### Crystals that contain nitrogen: formation energy and mean nearest-neighbour distance

Calculated with PET-OMat-S in UPET, the formation energy and mean nearest-neighbour distance of 11 crystals that contain nitrogen are listed here.

```
crystal              formation energy (eV/atom)  mean nearest-neighbour distance (Å)
ScZr2N3 (Immm)                           −1.902                                2.274
Zr3Hf2TiC2N4 (Amm2)                      −1.520                                2.248
ZrHf2C2N (P3m1)                          −1.316                                2.296
TiTaN2 (P-3m1)                           −1.245                                2.183
ScGaN2 (P-4m2)                           −1.012                                2.028
Ti3AlN (Pm-3m)                           −0.981                                2.236
TiCrN2 (P-6)                             −0.827                                1.984
TaWN (R-3m)                              −0.430                                2.189
HfW2N (Cmmm)                             −0.362                                2.154
In2B3P2N3 (Cm)                           −0.083                                1.763
Co2IN (P3m1)                              0.351                                2.006
```

As a rule, though not in every case, the crystals with a higher formation energy have a smaller mean nearest-neighbour distance. An exception is TaWN. Its formation energy, −0.430 eV/atom, is higher than that of ScGaN2, −1.012 eV/atom, but its mean nearest-neighbour distance, 2.189 Å, is larger than the 2.028 Å of ScGaN2. The tendency likewise fails for Ti3AlN against TiTaN2: a higher formation energy (−0.981 eV/atom against −1.245 eV/atom) goes with a larger mean nearest-neighbour distance (2.236 Å against 2.183 Å). Of all entries, Co2IN has the highest formation energy (0.351 eV/atom) and ScZr2N3 the lowest (−1.902 eV/atom). Averaged over the 3 crystals that contain zirconium, the formation energy is −1.579 eV/atom, against −0.574 eV/atom for the rest.